# The minimum direct gap and lattice parameter a of crystals of space group F-43m that contain oxygen

What follows is a set of 10 crystals of space group F-43m that contain oxygen, with the minimum direct gap and lattice parameter a of each worked out by calculation with PBE in CP2K 2026.2.

```
crystal,minimum direct gap (eV),a (Å)
ZnGa4CdO8,1.803,8.64
ZnWO4,5.106,8.59
BaNaZrBiO6,0.931,8.46
BaNaHfBiO6,0.959,8.40
MgCdCo4O8,0.640,8.34
BaNaTiBiO6,0.305,8.24
BaSrZrTiO6,2.274,8.21
BaSrHfTiO6,2.351,8.15
KLaHfTiO6,2.242,8.04
LaTiAlSnO6,2.244,7.77
```

- ZnGa4CdO8 has the largest lattice parameter a in the table, 8.64 Å, and LaTiAlSnO6 the smallest lattice parameter a, 7.77 Å.
- There is no obvious pattern linking the minimum direct gap to the lattice parameter a in this set.
- Among the 5 crystals that contain titanium, the mean lattice parameter a comes to 8.08 Å, whereas the other crystals average 8.49 Å.